For 13 crystals that contain lead, we calculated the mean nearest-neighbour distance and band gap with optB88-vdW, using CP2K. The results are given below.

```
crystal           structure  mean nearest-neighbour distance (Å)  band gap (eV)
SnPbTe2              P4/mmm                                 3.28            0.3
Pb2TeSe                R-3m                                 3.21            0.6
CdPbSe2              P4/mmm                                 3.02            0.0
ZnPbTe2               P-6m2                                 2.83            0.4
Ge7Pb3                   Cm                                 2.61            0.0
HfMoPb2S4             P-6m2                                 2.59            0.0
ZnPbS2                  R3m                                 2.50            0.8
ZnSiPbS4                R3m                                 2.45            0.0
HfPbO3     cubic perovskite                                 2.24            2.4
ZrTaPb2O6            P4/mmm                                 2.21            0.0
PbTiO3             P6_3/mmc                                 2.10            1.9
Si3SnPbC3               R3m                                 2.08            0.0
MoPb2O5                C2/m                                 2.00            2.7
```

Ordering the crystals by mean nearest-neighbour distance does not produce a recognizable trend in the band gap. For the 4 crystals that contain oxygen, the mean band gap is 1.8 eV. The remaining crystals average 0.2 eV. These calculations do not establish that every listed crystal can be made. Some are known only on paper.